Table of formation energy, longitudinal speed of sound and Debye temperature for crystals that contain sulfur

This table gives the formation energy, longitudinal speed of sound and Debye temperature of 9 crystals that contain sulfur. All values were calculated with LDA using CP2K 2026.2.

```
crystal	structure	formation energy (eV/atom)	longitudinal speed of sound (km/s)	elastic Debye temperature (K)
ZrSiS	P4/nmm	-1.4507	7.48	584.5
CdHg2Te2S	P3m1	-0.2407	3.07	150.2
ScS	rock salt	-2.2370	7.41	540.1
AlInS3	R32	-0.9528	5.95	380.2
Pb2SeS	P4/mmm	-0.5546	3.61	230.9
Cd3PbS4	Pm-3m	-0.5673	4.36	282.5
In4SeS3	Pm-3m	-0.5317	3.94	204.6
CdPb2Te2S	P-3m1	-0.4037	3.33	190.8
TiSnS4	Imma	-0.9342	4.58	315.3
```

- I obtain the highest formation energy for CdHg2Te2S, with -0.2407 eV/atom, and the lowest for ScS, with -2.2370 eV/atom.
- As a rule, though with some exceptions, I find a lower formation energy for crystals whose Debye temperature is higher.
- This does not hold for ZrSiS and ScS. Although the Debye temperature of ZrSiS is higher (584.5 K compared with 540.1 K), its formation energy of -1.4507 eV/atom is higher than the -2.2370 eV/atom of ScS.
- The 3 crystals that contain cadmium have a mean formation energy of -0.4039 eV/atom, compared with -1.1102 eV/atom for the others.